This table holds ionisation energy, band gap and mean nearest-neighbour distance for 12 films with (110) faces that contain oxygen. The values come from PBEsol calculations run in the unnamed plane-wave code.

```
crystal,crystal structure,film,ionisation energy (eV),band gap (eV),mean nearest-neighbour distance (Å)
Ba2Sn3O8(110),C2/m,5.7 Å,4.9,2.02,2.112
MgZn4O5(110),I4/mmm,8.5 Å,5.0,1.12,2.110
SnPbO3(110),Cmcm,6.2 Å,5.5,1.61,2.074
MgO(110),–,"12 Å, Mg at the surface",4.7,2.15,2.052
LaTaO4(110),Cmc2_1,11.4 Å,5.8,3.95,1.985
HfO2(110),P2_1/c,3.6 Å,6.6,3.98,1.977
NbBiO4(110),Cmc2_1,7.6 Å,6.7,2.41,1.970
LaNbO4(110),C2/c,14.6 Å,5.0,3.55,1.965
TiO2(110),–,"10 Å, O at the surface",7.4,1.44,1.882
AlWO4(110),C2/m,9.7 Å,5.4,1.01,1.860
GeO2(110),rutile,15.7 Å,7.8,1.44,1.860
ZnMoO4(110),P2/c,3.6 Å,7.6,3.18,1.784
```

In this table, the ionisation energy and the band gap are not related in any clear way. The band gap ranges from 1.01 eV for AlWO4(110) up to 3.98 eV for HfO2(110).